Listed: 13 films that contain silicon, with their surface energy, mean nearest-neighbour distance and ionisation energy from PBE calculations in VASP 6.6.1.

```
crystal          crystal structure    film  surface energy (J/m²)  mean nearest-neighbour distance (Å)  ionisation energy (eV)
HfPtSi(110)           half-Heusler   8.6 Å                  2.049                                2.548                    4.11
TiSiC2(11-20)                 P3m1   9.7 Å                  1.807                                1.889                    4.22
HfSiO4(110)               I4_1/amd   7.0 Å                  1.206                                1.731                    7.84
MgSiN2(11-20)                 P3m1   4.7 Å                  1.201                                1.774                    5.11
ZnSiN2(11-20)                  R3m   7.6 Å                  0.991                                1.771                    5.52
SiO2(100)                   rutile   6.3 Å                  0.980                                1.739                    8.73
SnSiO4(110)               I4_1/amd   7.0 Å                  0.957                                1.742                    7.86
SiGeO4(110)                 C222_1  15.2 Å                  0.918                                1.653                    8.25
CaAl2Si2(11-20)              P-3m1   8.3 Å                  0.864                                2.583                    3.92
Si2GeSnC2(010)                  Cm   3.5 Å                  0.742                                1.937                    4.97
SiSe2(110)                   I-42d  10.0 Å                  0.445                                2.247                    6.17
ZnSiSb2(11-20)                P3m1   4.3 Å                  0.308                                2.539                    5.06
MgSiO3(100)                   C2/m  18.9 Å                  0.125                                1.717                    7.70
```

The largest mean nearest-neighbour distance belongs to CaAl2Si2(11-20), at 2.583 Å. The smallest belongs to SiGeO4(110), at 1.653 Å. Ionisation energy and mean nearest-neighbour distance mostly run opposite: a higher ionisation energy usually means a smaller mean nearest-neighbour distance.

Counterexample: SiO2(100) and MgSiO3(100). Ionisation energy: 8.73 eV and 7.70 eV. Mean nearest-neighbour distance: 1.739 Å and 1.717 Å. So SiO2(100) has the higher ionisation energy and yet the larger mean nearest-neighbour distance. A further counterexample is SiSe2(110) compared with TiSiC2(11-20). Its ionisation energy is higher (6.17 eV against 4.22 eV), and its mean nearest-neighbour distance is nevertheless larger (2.247 Å against 1.889 Å). Si2GeSnC2(010) and ZnSiSb2(11-20) have nearly the same ionisation energy (4.97 eV and 5.06 eV) but clearly different mean nearest-neighbour distances: 1.937 Å and 2.539 Å.